# A table of band gaps for crystals that contain nitrogen

We start with 15 crystals that contain nitrogen. Their band gaps were calculated with G0W0@PBE in ABINIT 10.8.3, and the table shows the results. Before these calculations, the structures had been relaxed with another method, r2SCAN. The mean atomic mass in the table is not a calculated result. It follows directly from the chemical formula.

<table>
<tr><th>crystal</th><th>structure</th><th>mean atomic mass (u)</th><th>band gap (eV)</th></tr>
<tr><td>BN</td><td>wurtzite</td><td>12.41</td><td>6.87</td></tr>
<tr><td>AlN</td><td>NiAs type</td><td>20.49</td><td>6.26</td></tr>
<tr><td>AlN</td><td>rock salt</td><td>20.49</td><td>6.13</td></tr>
<tr><td>BN</td><td>zinc blende</td><td>12.41</td><td>6.10</td></tr>
<tr><td>AlN</td><td>zinc blende</td><td>20.49</td><td>4.64</td></tr>
<tr><td>AgNO3</td><td>R3m</td><td>33.97</td><td>4.21</td></tr>
<tr><td>AlGaBN3</td><td>P3m1</td><td>24.92</td><td>4.01</td></tr>
<tr><td>CaMg2N2</td><td>P-3m1</td><td>23.34</td><td>3.18</td></tr>
<tr><td>ScInN2</td><td>P3m1</td><td>46.95</td><td>2.04</td></tr>
<tr><td>Sc2InN3</td><td>P-3m1</td><td>41.13</td><td>2.02</td></tr>
<tr><td>GaN</td><td>rock salt</td><td>41.87</td><td>1.37</td></tr>
<tr><td>AlBAsN</td><td>P3m1</td><td>31.68</td><td>1.28</td></tr>
<tr><td>RbTiCuN2</td><td>P-4m2</td><td>44.98</td><td>0.94</td></tr>
<tr><td>ScN</td><td>rock salt</td><td>29.48</td><td>0.73</td></tr>
<tr><td>GaInN2</td><td>P3m1</td><td>53.14</td><td>0.69</td></tr>
</table>

The band gap runs against the mean atomic mass here. In most pairs of crystals, the one with the higher mean atomic mass has the smaller band gap. ScInN2 and ScN are an example that does not fit. Although the mean atomic mass of ScInN2 is higher (46.95 u, versus 29.48 u for ScN), its band gap is larger (2.04 eV, versus 0.73 eV). Averaged over the 3 crystals that contain indium, the band gap is 1.58 eV. For the remaining crystals the average is 3.81 eV.